Calculation of effective electron mass, effective hole mass and minimum direct gap for crystals of two elements

In the table, calculated values of the effective electron mass, effective hole mass and minimum direct gap are given for 8 crystals of two elements. The calculations were performed with VASP at the HSE06 level. Prior to these calculations, the structures were relaxed with r2SCAN+rVV10.

| crystal | electron mass (mₑ) | hole mass (mₑ) | minimum direct gap (eV) |
|---|---|---|---|
| PbS (Cmcm) | 0.2 | 0.2 | 1.685 |
| TiS2 (P6_3mc) | 0.7 | 0.3 | 1.154 |
| BP (P6_3/mmc) | 0.4 | 0.4 | 1.352 |
| ZrS2 (P6_3mc) | 0.7 | 0.8 | 2.429 |
| Se2C (Pa-3) | 1.6 | 1.1 | 3.298 |
| PtS2 (P6_3mc) | 0.3 | 1.3 | 1.927 |
| CS2 (Pa-3) | 1.9 | 1.5 | 4.178 |
| CO2 (Cmce) | 0.7 | 2.6 | 9.049 |

Of all entries, CO2 has the largest minimum direct gap and TiS2 the smallest, with 9.049 eV and 1.154 eV respectively. The minimum direct gap and the effective hole mass are found to rise together in most cases. Not every pair fits. For PbS the minimum direct gap is 1.685 eV and the effective hole mass is 0.2 mₑ. For TiS2 they are 1.154 eV and 0.3 mₑ. The effective hole mass of PbS is smaller, although its minimum direct gap is larger. Averaged over the 3 crystals that contain carbon, the minimum direct gap is 5.508 eV. For the remaining crystals, the average is 1.709 eV.